## Density of states near the Fermi level, lattice parameter a and density for a set of crystals with the cubic Laves structure

Listed are 11 crystals with the cubic Laves structure together with their density of states near the Fermi level, lattice parameter a and density. The values were calculated in Quantum ESPRESSO 7.5 with LDA.

```
crystal  DOS within 0.2 eV of the Fermi level (states/eV per atom)  a (Å)  density (g/cm³)
SrIr2                                                         0.98   7.58           14.387
CaAl2                                                         0.48   7.84            2.590
ZrZn2                                                         1.23   7.19            7.946
MgW2                                                          0.99   7.46           12.523
CaNi2                                                         0.85   6.96            6.208
CaPd2                                                         0.58   7.52            7.906
ZrCo2                                                         1.16   6.73            9.105
LaIr2                                                         0.53   7.59           15.881
SrRh2                                                         1.14   7.55            9.057
BaPd2                                                         0.24   7.83            9.679
ZrW2                                                          0.46   7.52           14.340
```

At the upper end of the density of states near the Fermi level values stands ZrZn2, with 1.23 states/eV per atom. At the lower end stands BaPd2, with 0.24 states/eV per atom. A tendency can be seen for the lattice parameter a to be smaller in those crystals whose density of states near the Fermi level is higher. An exception is SrRh2 compared with CaNi2: its density of states near the Fermi level is higher, 1.14 states/eV per atom against 0.85 states/eV per atom, yet its lattice parameter a, 7.55 Å, is larger than the 6.96 Å of CaNi2. A further exception is SrIr2, whose density of states near the Fermi level is higher than that of ZrW2 (0.98 states/eV per atom against 0.46 states/eV per atom), yet whose lattice parameter a, at 7.58 Å, is larger than the 7.52 Å found for ZrW2.